# The formation energies of crystals of space group I-4m2

The table below lists the formation energies of 9 crystals of space group I-4m2, as calculated with PBE in CP2K. The mean atomic mass follows from the formula of each crystal and is not among the calculated results.

```
crystal      formation energy (eV/atom)  mean atomic mass (u)
In3SbN2                           0.247                  82.4
GeSb2Se4                         −0.135                  90.3
LaSiGe                           −0.622                  79.9
HfTiSe4                          −1.045                  90.4
Zn2CdO3                          −1.261                  48.5
GeBi2Te2Se2                      −0.122                 129.1
GaIn2Sb3                         −0.140                 110.8
Si6SnC7                          −0.045                  26.5
Ge4Pb                             0.136                  99.5
```

In this table, formation energy and mean atomic mass show no clear relation to each other.